### Computed change in volume per atom and substitution energy for a set of gold-doped crystals

This table shows the change in volume per atom and substitution energy of 14 gold-doped crystals. None of the values is measured: all were calculated in UPET with PET-OMat-S.

| crystal | crystal structure | defect | change in volume (%) | substitution energy (eV) |
|---|---|---|---|---|
| NiSi2 | fluorite | Au-doped, cell of 24 atoms | 4.2 | 2.34 |
| CoNi3Si8 | Pm-3m | Au-doped, cell of 24 atoms | 4.1 | 2.24 |
| MgSiN2 | R-3m | Au-doped, cell of 28 atoms | 4.0 | 6.53 |
| Ni | fcc | Au-doped, cell of 27 atoms | 2.7 | 0.64 |
| ZnBeO2 | I-42d | Au-doped, cell of 40 atoms | 1.6 | 4.48 |
| BaPtSi3 | I4mm | Au-doped, cell of 25 atoms | 0.9 | 1.15 |
| ZnCuS2 | P3m1 | Au-doped, +2% biaxial strain in the (0001) plane, cell of 36 atoms | 0.8 | 0.71 |
| CuPt7 | Fm-3m | Au-doped, cell of 32 atoms | 0.5 | 0.52 |
| AlPt3 | I4/mcm | Au-doped, cell of 32 atoms | 0.5 | 0.55 |
| Si | diamond | Au-doped, cell of 54 atoms | 0.4 | 1.26 |
| TiAg | P4/nmm | Au-doped, cell of 32 atoms | 0.0 | -0.63 |
| Al2CuAg | P4mm | Au-doped, cell of 32 atoms | -0.1 | -0.45 |
| MgAlAg2 | Heusler | Au-doped, cell of 32 atoms | -0.1 | -0.72 |
| Th8Cd3Cu | P422 | Au-doped, cell of 24 atoms | -0.8 | -1.16 |

- The change in volume per atom of Au-doped NiSi2, 4.2 %, is the largest in the table, while that of Au-doped Th8Cd3Cu, -0.8 %, is the smallest.
- If we compare the change in volume per atom with the substitution energy, we see a general tendency for a larger change in volume per atom to come with a higher substitution energy.
- The tendency is not without exceptions. Compare Au-doped Ni with Au-doped Si: the change in volume per atom of Au-doped Ni, 2.7 %, is larger than the 0.4 % of Au-doped Si, and yet the substitution energy of Au-doped Ni, 0.64 eV, is lower than that of Au-doped Si, 1.26 eV.

The defect energies are for neutral defects, with atoms taken from or returned to the pure elements.